The volume per atom and band gap below are computed values. We got them with r2SCAN in VASP 6.6.1, for 10 crystals of three elements. Everything is calculated except the mean atomic mass. That one you read off the formula.

| crystal | mean atomic mass (u) | volume per atom (Å³) | band gap (eV) |
|---|---|---|---|
| Ca3MgO4 (Cmmm) | 26.1 | 12.8 | 4.4 |
| Mg2CdO3 (R3) | 34.8 | 13.3 | 2.1 |
| Sc4AsN3 (Cm) | 37.1 | 17.1 | 1.4 |
| Ti2Sb2O7 (Fd-3m) | 41.0 | 12.0 | 2.2 |
| Fe2CoSi (F-43m) | 49.7 | 10.8 | 0.0 |
| RhIrO4 (Cmmm) | 59.9 | 10.6 | 0.0 |
| TiPbS3 (P4mm) | 70.2 | 24.5 | 0.5 |
| Ge4SnPb (P2_1) | 102.7 | 27.5 | 0.0 |
| BaGaSn4 (P3m1) | 113.6 | 29.1 | 0.0 |
| PdPtTe2 (P-6m2) | 139.2 | 21.8 | 0.0 |

The band gap and the mean atomic mass mostly pull in opposite directions. The crystals with the larger band gap tend to have the lower mean atomic mass. The trend isn't perfect. Compare TiPbS3 with Fe2CoSi. Band gap: 0.5 eV and 0.0 eV. Mean atomic mass: 70.2 u and 49.7 u. So TiPbS3 has the larger band gap, but its mean atomic mass is higher. There are 4 crystals here that contain oxygen. On average their band gap is 2.2 eV, against 0.3 eV for the remaining ones.